The band gap, electron affinity and ionisation energy of films that contain oxygen

In this section we turn to 13 films that contain oxygen, whose band gap, electron affinity and ionisation energy were calculated with PW91 using GPAW and are set out in the table below. All structures had first been relaxed with PBEsol, and the present calculations were carried out on these relaxed structures.

| crystal | crystal structure | film | band gap (eV) | electron affinity (eV) | ionisation energy (eV) |
|---|---|---|---|---|---|
| HfWO4(100) | P2_1 | 9.8 Å | 0.321 | 4.5 | 4.79 |
| MnWO4(001) | P2/c | 7.5 Å | 0.683 | 4.5 | 5.21 |
| Bi2SeO2(101) | I4/mmm | 11.1 Å | 1.345 | 3.0 | 4.39 |
| TiO2(100) | – | 12 Å, O at the surface | 1.592 | 4.5 | 6.07 |
| AlGaO3(11-20) | R-3 | 9.8 Å | 2.271 | 4.9 | 7.17 |
| Ga2O3(100) | C2/m | 11.9 Å | 2.272 | 4.8 | 7.10 |
| ZrTiO4(100) | I-4m2 | 9.7 Å | 2.411 | 4.0 | 6.43 |
| GaPO4(100) | I-4 | 9.9 Å | 3.325 | 5.2 | 8.56 |
| LiGaO2(100) | Pna2_1 | 5.4 Å | 3.418 | 2.6 | 5.97 |
| LiTaO3(11-20) | R3c | 5.1 Å | 3.788 | 2.6 | 6.34 |
| Li2HIO(001) | Pnma | 6.5 Å | 3.949 | 2.1 | 6.02 |
| HfO2(101) | – | 9 Å, O at the surface | 4.258 | 2.5 | 6.80 |
| BeO(11-20) | wurtzite | 5.4 Å | 5.833 | 1.5 | 7.37 |

The electron affinity and the band gap tend to run in opposite directions: where the electron affinity is larger, the band gap is mostly smaller. A departure from this tendency is seen for GaPO4(100) and Bi2SeO2(101). Of the two, GaPO4(100) has the larger electron affinity, 5.2 eV compared with 3.0 eV, whereas its band gap, 3.325 eV, is larger than the 1.345 eV of Bi2SeO2(101).